I run PBE calculations in SIESTA for 9 films with (001) faces, and the table shows the resulting work function, surface energy, maximum atomic spin moment and density of states near the Fermi level.

| crystal | crystal structure | film | work function (eV) | surface energy (J/m²) | max. spin moment of an atom (μB) | DOS within 0.2 eV of the Fermi level (states/eV per atom) |
|---|---|---|---|---|---|---|
| CrTe(001) | rock salt | 17.2 Å | 4.02 | 0.4 | 4.24 | 0.4 |
| Fe2NiPt3(001) | P2/m | 13.2 Å | 4.93 | 2.1 | 3.18 | 1.0 |
| Fe2CoRh(001) | Cmcm | 4.1 Å | 4.49 | 2.2 | 3.08 | 0.7 |
| MnP(001) | Pnma | 11.7 Å | 4.87 | 2.0 | 2.49 | 0.6 |
| Fe4B3(001) | C2/c | 7.5 Å | 4.30 | 3.5 | 2.42 | 0.7 |
| FeB(001) | Cmcm | 7.4 Å | 4.78 | 3.2 | 1.93 | 0.8 |
| Co(001) | fcc | 19.4 Å | 4.31 | 2.8 | 1.86 | 1.2 |
| CoCu2(001) | I4/mmm | 22.0 Å | 4.47 | 1.8 | 1.68 | 0.8 |
| Ni(001) | fcc | 7.0 Å | 4.68 | 2.5 | 0.72 | 1.8 |

Of all the crystals here, Ni(001) comes out with the highest density of states near the Fermi level (1.8 states/eV per atom), while CrTe(001) has the lowest (0.4 states/eV per atom). As a rule, though not a strict one, a crystal with a higher density of states near the Fermi level has a smaller maximum atomic spin moment. Compare Fe2NiPt3(001) with Fe4B3(001). The density of states near the Fermi level is 1.0 states/eV per atom for Fe2NiPt3(001) and 0.7 states/eV per atom for Fe4B3(001). The maximum atomic spin moment is 3.18 μB and 2.42 μB. So Fe2NiPt3(001) has the higher density of states near the Fermi level and yet the larger maximum atomic spin moment.